# Ionisation energy and electron affinity across sheets that contain selenium

The following table gathers the ionisation energy and electron affinity of 11 sheets that contain selenium. All values come from calculations with HSE06@PBE, carried out in GPAW 26.7.0. The crystal structures used here had been relaxed beforehand with r2SCAN+D3(BJ).

```
crystal                       form  ionisation energy (eV)  electron affinity (eV)
Mo2Se3S                   2 layers                   5.075                     3.5
Mo2TeSe2S                 2 layers                   5.421                     3.6
BiSbTeSe2                 2 layers                   5.651                     4.5
HfSe2                     4 layers                   5.971                     4.7
Bi2TeSe2   turned 180°, Se over Se                   6.030                     4.6
Hf3Se5S               single layer                   6.118                     4.6
ZrHfSe3S              single layer                   6.161                     4.8
GeSn2Se6              single layer                   6.309                     5.2
Hf4Se3S5                  2 layers                   6.409                     4.7
Zr3Se2S4              single layer                   6.643                     4.7
TeSeO6                    2 layers                  10.463                     6.2
```

We can see a general tendency here: where the ionisation energy is higher, the electron affinity is mostly larger as well. Hf3Se5S is one case that doesn't fit. Its ionisation energy of 6.118 eV is higher than the 5.971 eV of HfSe2. Its electron affinity of 4.6 eV is smaller than the 4.7 eV of HfSe2. Of the crystals in the table, TeSeO6 has the largest electron affinity, 6.2 eV, and Mo2Se3S the smallest, 3.5 eV. Averaging over the 6 crystals that contain sulfur, we obtain an electron affinity of 4.3 eV, whereas the rest of the table gives 5.0 eV.